# On the formation energy, Debye temperature and elastic constant C33 of crystals that contain gallium

For 14 crystals that contain gallium, the formation energy, Debye temperature and elastic constant C33 were computed with Quantum ESPRESSO using PBEsol. The values are collected in the table below.

| crystal | formation energy (eV/atom) | elastic Debye temperature (K) | C33 (GPa) |
|---|---|---|---|
| AlGaB2N4 (R3m) | -0.83 | 920.3 | 677 |
| Al5GaN6 (R3) | -1.35 | 838.5 | 369 |
| GaAlN2 (I-42d) | -1.04 | 723.8 | 281 |
| Al2Ga3InN6 (P-4m2) | -0.77 | 609.4 | 253 |
| NbGaO4 (I-4m2) | -2.33 | 445.5 | 187 |
| AlGaTlP3 (P3m1) | -0.21 | 334.7 | 149 |
| AlGa3P4 (P-4m2) | -0.45 | 450.9 | 132 |
| Al2GaAs2P (I-4m2) | -0.43 | 395.2 | 113 |
| AlGaBiAs (P3m1) | -0.08 | 230.2 | 107 |
| LaGa2 (P6/mmm) | -0.72 | 335.5 | 105 |
| GaInAs2 (P-4m2) | -0.23 | 271.8 | 93 |
| CaGaGeH (P3m1) | -0.49 | 397.0 | 71 |
| AlGaIn2Sb4 (P-42m) | -0.08 | 221.2 | 68 |
| GaIn2Sb3 (I-4m2) | -0.08 | 208.4 | 67 |

Within this set, AlGaB2N4 shows the highest Debye temperature and GaIn2Sb3 the lowest. Crystals with a higher elastic constant C33 tend to have a higher Debye temperature as well. The tendency is not without exceptions. Thus AlGaTlP3 has a higher elastic constant C33 than CaGaGeH (149 GPa against 71 GPa), yet its Debye temperature is lower: 334.7 K compared with 397.0 K.